For 10 crystals of space group Pm that contain germanium, the formation energy and bulk modulus were computed at the SevenNet-l3i5 level with SevenNet. The results are collected in the table.

| crystal | formation energy (eV/atom) | bulk modulus (GPa) |
|---|---|---|
| ZrHf3Si2Ge2 | -0.77 | 123.20 |
| Co2Pt2Si3Ge | -0.55 | 164.67 |
| Co2Pd2Si3Ge | -0.48 | 159.06 |
| Pd4SiGe3 | -0.48 | 121.78 |
| Co2Ni2Si3Ge | -0.46 | 170.30 |
| CoNi3Si3Ge | -0.46 | 173.40 |
| NiRuSiGe | -0.45 | 178.99 |
| VNi2Pd3SiGe2 | -0.44 | 175.23 |
| Ni3PtGe4 | -0.37 | 139.94 |
| Si3Ge11Sn2 | 0.06 | 57.93 |

The values in the table give no indication of a clear link between the bulk modulus and the formation energy. No monotonic change of the bulk modulus is observed down the group in the series Co2Ni2Si3Ge 170.30 GPa, Co2Pd2Si3Ge 159.06 GPa, Co2Pt2Si3Ge 164.67 GPa, in which only one element is changed.